This section turns to 11 crystals of three elements, whose minimum direct gaps were computed with PBEsol as implemented in Elk and are listed in the table that follows. The crystal structures used in these calculations had previously been relaxed with HSE06. Whereas the other quantities were calculated, the mean atomic mass is obtained directly from the formula of each crystal.

| crystal | structure | minimum direct gap (eV) | mean atomic mass (u) |
|---|---|---|---|
| MgSiAs2 | I-42d | 1.12 | 51 |
| CaSnO3 | cubic perovskite | 2.74 | 41 |
| RbLiS | P4/nmm | 2.76 | 41 |
| MgZnS2 | P3m1 | 2.31 | 38 |
| ScCuSe2 | R-3m | 1.45 | 67 |
| LiAsSe2 | R3m | 1.22 | 60 |
| LaInO3 | cubic perovskite | 2.20 | 60 |
| ZnSnP2 | I-42d | 0.75 | 62 |
| MgCdS2 | P3m1 | 1.84 | 50 |
| CuScO2 | R-3m | 2.22 | 35 |
| AlAgS2 | P3m1 | 1.76 | 50 |

The largest minimum direct gap in the table is found for RbLiS, namely 2.76 eV, and the smallest for ZnSnP2, namely 0.75 eV. On the whole, crystals with a larger minimum direct gap tend to have a lower mean atomic mass, although the tendency is not without exceptions. RbLiS runs against this tendency: its minimum direct gap of 2.76 eV is larger than that of CuScO2 (2.22 eV), yet its mean atomic mass, 41 u, is higher than the 35 u found for CuScO2. A further exception is found for ScCuSe2 and MgSiAs2. Of the two, ScCuSe2 has the larger minimum direct gap (1.45 eV against 1.12 eV), yet its mean atomic mass of 67 u is higher than the 51 u of MgSiAs2. Although the minimum direct gap of LaInO3 (2.20 eV) is almost identical to that of CuScO2 (2.22 eV), the two differ markedly in mean atomic mass, with 60 u against 35 u.